We calculated the longitudinal speed of sound and Debye temperature of 16 crystals of four elements with MACE-MPA-0, running the calculations in MACE 0.3.16. The table gathers the results.

\begin{tabular}{lrr}
\hline
crystal & longitudinal speed of sound (km/s) & elastic Debye temperature (K) \\
\hline
Ca2AlAgTe4 (I-42m) & 3.25 & 132 \\
NaAgGeS3 (P2\_1) & 3.77 & 196 \\
Fe3Ni5PdPt3 (Pmmm) & 5.15 & 379 \\
ScIn2Cu3O6 (C2/m) & 5.36 & 344 \\
TaNbSb2O10 (P1) & 5.76 & 481 \\
Sr2HfTaO6 (P4/mmm) & 5.94 & 445 \\
Mg2GaIn3O8 (R-3m) & 6.12 & 463 \\
Li4CoCuO4 (P2/m) & 6.30 & 556 \\
Al3CoNiCu (P3m1) & 6.47 & 477 \\
AlGaInN3 (Imm2) & 6.86 & 540 \\
Ta2Nb3C2N3 (Amm2) & 6.95 & 524 \\
Hf2SiGeO8 (C2/m) & 6.95 & 587 \\
HfTaNbSi6 (P2) & 7.03 & 538 \\
HfTaNbC3 (I4mm) & 7.24 & 623 \\
Mg2Al3GaO8 (Cm) & 8.19 & 617 \\
ScAl2GaO6 (R3) & 8.60 & 727 \\
\hline
\end{tabular}

In this table, Debye temperature and longitudinal speed of sound tend to move in the same direction, with a higher Debye temperature in most cases pairing with a higher longitudinal speed of sound. The trend breaks for Li4CoCuO4 and Ta2Nb3C2N3: Li4CoCuO4 has a higher Debye temperature (556 K, against 524 K for Ta2Nb3C2N3), but the longitudinal speed of sound of Li4CoCuO4 is lower, at 6.30 km/s against 6.95 km/s.